# Table of maximum zone-centre phonon frequency without LO shift and mean nearest-neighbour distance for crystals that contain caesium

For 6 crystals that contain caesium, we calculated the maximum zone-centre phonon frequency without LO shift and mean nearest-neighbour distance with r2SCAN+SOC, using the unnamed code, and collect the results in the following table. The mean atomic mass in the table is not a result of the calculations. It follows directly from the chemical formula. Not all of these crystals are necessarily possible to make. Calculations like these cannot settle that, and some are known only on paper.

```
crystal            max. phonon at Γ, no LO shift (cm⁻¹)  mean atomic mass (u)  mean nearest-neighbour distance (Å)
CsKPdBr4 (Pmmm)                                  243.76                 85.43                               2.7760
Cs2NaYBr6 (Fm-3m)                                198.66                 85.71                               3.0374
Cs2YAgBr6 (Fm-3m)                                192.98                 94.20                               3.0303
Cs2YCuBr6 (Fm-3m)                                187.93                 89.77                               2.9398
Cs2YInBr6 (Fm-3m)                                185.08                 94.90                               3.1000
Cs2SnI6 (Fm-3m)                                  155.48                127.33                               3.1822
```

In most cases, a larger mean nearest-neighbour distance goes together with a higher mean atomic mass. A comparison of Cs2NaYBr6 with Cs2YAgBr6 runs against this tendency: Cs2NaYBr6 has a larger mean nearest-neighbour distance (3.0374 Å against 3.0303 Å), and yet its mean atomic mass, 85.71 u, is lower than the 94.20 u of Cs2YAgBr6. The mean nearest-neighbour distance ranges from 2.7760 Å for CsKPdBr4 to 3.1822 Å for Cs2SnI6.